**Results for crystals of two elements: mean nearest-neighbour distance, formation energy and density**

For 7 crystals of two elements, the mean nearest-neighbour distance, formation energy and density come from calculations with PET-OMat-S in UPET. The table collects them.

| crystal | mean nearest-neighbour distance (Å) | formation energy (eV/atom) | density (g/cm³) |
|---|---|---|---|
| LuNi5 (P6/mmm) | 2.4694 | −0.3380 | 9.8 |
| NiS (wurtzite) | 2.1763 | −0.3243 | 4.8 |
| Ru2Si (P6_3/mmc) | 2.4939 | −0.1609 | 9.5 |
| Mg3Ge (P6_3/m) | 2.7919 | −0.0729 | 2.9 |
| Ta2W3 (Fmmm) | 2.7623 | −0.0410 | 17.9 |
| Bi3Sb (Cm) | 3.0523 | 0.0046 | 8.7 |
| Zn5Sb (R32) | 2.6767 | 0.0859 | 6.3 |

Crystals with a larger mean nearest-neighbour distance mostly have a higher formation energy as well. Mg3Ge and Zn5Sb go against this. Mg3Ge has a larger mean nearest-neighbour distance (2.7919 Å against 2.6767 Å), yet its formation energy is lower (−0.0729 eV/atom against 0.0859 eV/atom). Compare LuNi5 (mean nearest-neighbour distance 2.4694 Å, formation energy −0.3380 eV/atom) with Ru2Si (mean nearest-neighbour distance 2.4939 Å, formation energy −0.1609 eV/atom). The mean nearest-neighbour distances nearly match, the formation energies do not.